**Fermi velocity and density of states near the Fermi level for a set of crystals of three elements**

Given below are Fermi velocity and density of states near the Fermi level of 7 crystals of three elements, as calculated with WC using PySCF 2.15.1. Relaxation of the structures was done earlier, with r2SCAN, a different method. The mean atomic mass column is fixed by composition and is not a result of the calculations.

| crystal | mean Fermi velocity (×10⁵ m/s) | mean atomic mass (u) | DOS within 0.2 eV of the Fermi level (states/eV per atom) |
|---|---|---|---|
| ZnPbS2 (P4mm) | 4.787 | 84.2 | 0.151 |
| CuPtMo2 (P4mm) | 2.761 | 112.6 | 0.747 |
| CuIrMo2 (P4mm) | 2.229 | 111.9 | 1.204 |
| TiWSi2 (Pmm2) | 5.884 | 72.0 | 0.409 |
| CuRhMo2 (P4mm) | 2.368 | 89.6 | 1.187 |
| ZnPbSe2 (P4mm) | 5.774 | 107.6 | 0.244 |
| CuRuMo2 (P4mm) | 2.621 | 89.1 | 1.003 |

The highest Fermi velocity is found for TiWSi2 (5.884 ×10⁵ m/s), the lowest for CuIrMo2 (2.229 ×10⁵ m/s). A tendency is seen: as the density of states near the Fermi level rises, the Fermi velocity mostly falls. Compare TiWSi2 (density of states near the Fermi level 0.409 states/eV per atom, Fermi velocity 5.884 ×10⁵ m/s) with ZnPbS2 (density of states near the Fermi level 0.151 states/eV per atom, Fermi velocity 4.787 ×10⁵ m/s). TiWSi2 has the higher density of states near the Fermi level, yet the higher Fermi velocity. The 4 crystals that contain molybdenum have a mean Fermi velocity of 2.495 ×10⁵ m/s, the others a mean of 5.482 ×10⁵ m/s.